Computed values of shear modulus, density and Debye temperature for crystals that contain lanthanum

In the following table I have gathered the shear modulus, density and Debye temperature of 11 crystals that contain lanthanum, which were obtained from SevenNet-l3i5 calculations carried out in SevenNet. It should be said that the mean atomic mass does not come from the calculations but simply from the formula of each crystal.

| crystal | structure | mean atomic mass (u) | shear modulus (GPa) | density (g/cm³) | elastic Debye temperature (K) |
|---|---|---|---|---|---|
| LaCr2B6 | Immm | 34.20 | 134 | 5.9 | 740.0 |
| La2AlFeO6 | Fm-3m | 45.66 | 90 | 6.6 | 536.9 |
| La2ScAlO6 | Cm | 44.58 | 46 | 4.8 | 413.9 |
| LaTi2SbO6 | Cm | 45.24 | 47 | 5.8 | 402.2 |
| La4B2O5 | C2/m | 59.75 | 49 | 6.8 | 365.8 |
| La2O3 | P-4m2 | 65.16 | 37 | 5.8 | 318.3 |
| La2HSeSF | P3m1 | 68.14 | 37 | 5.7 | 314.1 |
| LaLuTa2O8 | P2 | 66.98 | 40 | 8.4 | 307.7 |
| La2SeSO2 | Cmc2_1 | 70.14 | 34 | 5.7 | 295.6 |
| La4Se3SO4 | Cm | 74.05 | 32 | 5.9 | 283.7 |
| La2YAg3O6 | C2/m | 65.53 | 25 | 5.8 | 262.9 |

There is a tendency in the table for a higher shear modulus to go together with a higher Debye temperature, even if not every crystal fits it. One exception can be seen when comparing La4B2O5 with La2ScAlO6. Although La4B2O5 has the higher shear modulus (49 GPa against 46 GPa), its Debye temperature of 365.8 K is lower than that of La2ScAlO6, which is 413.9 K.